Calculated longitudinal speed of sound, Debye temperature, volume per atom and shear modulus for crystals of space group P2/m

In this section we look at 10 crystals of space group P2/m, whose longitudinal speed of sound, Debye temperature, volume per atom and shear modulus were calculated with r2SCAN in the unnamed plane-wave code and are given in the table below.

```
crystal  longitudinal speed of sound (km/s)  elastic Debye temperature (K)  volume per atom (Å³)  shear modulus (GPa)
SiGe3O8                                9.14                          846.7                 8.916               163.99
Mg3ZnO4                                8.57                          797.7                 9.403               116.53
SiSn3O8                                7.63                          619.3                10.964               110.90
Al5Co                                  7.53                          591.2                14.251                70.77
Si3Ge                                  7.55                          549.5                20.734                66.17
NbMo3                                  6.31                          435.2                16.140               106.78
NbWMo2                                 5.85                          406.0                16.206               114.40
FeRuTe4                                4.99                          355.5                22.207                76.77
TaNbMo2                                5.34                          334.2                16.672                75.40
HfVMo2                                 4.99                          304.6                16.265                56.94
```

- We can see a general tendency here: where the Debye temperature is higher, the volume per atom is mostly smaller.
- Looking closely, Si3Ge and NbWMo2 do not fit the pattern. The Debye temperature is 549.5 K for Si3Ge and 406.0 K for NbWMo2, while the volume per atom is 20.734 Å³ for Si3Ge and 16.206 Å³ for NbWMo2, so the volume per atom of Si3Ge is larger.
- We see the same kind of departure in FeRuTe4 and HfVMo2. Of the two, FeRuTe4 has the higher Debye temperature, with 355.5 K against 304.6 K for HfVMo2, and yet the volume per atom of FeRuTe4, 22.207 Å³, is larger than that of HfVMo2, 16.265 Å³.
- For the 3 crystals that contain oxygen, the mean volume per atom is 9.761 Å³, and for all the others it is 17.496 Å³.
- The volume per atom is largest for FeRuTe4, where it reaches 22.207 Å³, and smallest for SiGe3O8, where it comes to 8.916 Å³.